## Calculated Poisson's ratio, elastic constant C33 and elastic constant C13 of crystals of four elements

The Poisson's ratio, elastic constant C33 and elastic constant C13 of 14 crystals of four elements were computed with PBE. VASP 6.6.1 was used for all runs, and the table shows the results.

| crystal | Poisson's ratio | C33 (GPa) | C13 (GPa) |
|---|---|---|---|
| Mn6Ga2CN (P4/mmm) | 0.26 | 444.49 | 107.6 |
| Ga2InCuO4 (P-6m2) | 0.30 | 382.04 | 65.2 |
| AlGaIn2O6 (P-6m2) | 0.30 | 274.49 | 122.8 |
| ScAlBi2O6 (P-6m2) | 0.36 | 213.95 | 118.9 |
| CaTiSeO2 (P3m1) | 0.33 | 162.87 | 69.4 |
| AlGaInP3 (P3m1) | 0.26 | 146.27 | 36.1 |
| Al4InAs2P3 (R3m) | 0.26 | 142.34 | 36.3 |
| ZnCd2SeS2 (P3m1) | 0.34 | 98.59 | 36.3 |
| BeCd2Te2Se (P3m1) | 0.32 | 88.83 | 28.7 |
| In5Sb2As2P (R3m) | 0.34 | 86.09 | 24.5 |
| Cd3Hg2Se2S3 (R3m) | 0.36 | 80.15 | 33.2 |
| ZnCd2HgTe4 (P3m1) | 0.33 | 69.42 | 22.6 |
| KScPBr (R3m) | 0.28 | 58.47 | 17.4 |
| K2Pb2SbP (P3m1) | 0.26 | 24.53 | 12.4 |

At the top of the range in elastic constant C33 is Mn6Ga2CN, with 444.49 GPa. At the bottom is K2Pb2SbP, with 24.53 GPa. As a tendency, the elastic constant C13 is higher in crystals whose elastic constant C33 is higher. An exception to the trend: Mn6Ga2CN has a higher elastic constant C33 than AlGaIn2O6 (444.49 GPa against 274.49 GPa), but a lower elastic constant C13 (107.6 GPa against 122.8 GPa). Ga2InCuO4 and ScAlBi2O6 also break the trend. Ga2InCuO4 has the higher elastic constant C33 (382.04 GPa against 213.95 GPa), but its elastic constant C13 is lower (65.2 GPa against 118.9 GPa). The mean elastic constant C33 is 311.82 GPa for the 4 crystals that contain gallium, and 102.52 GPa for the others.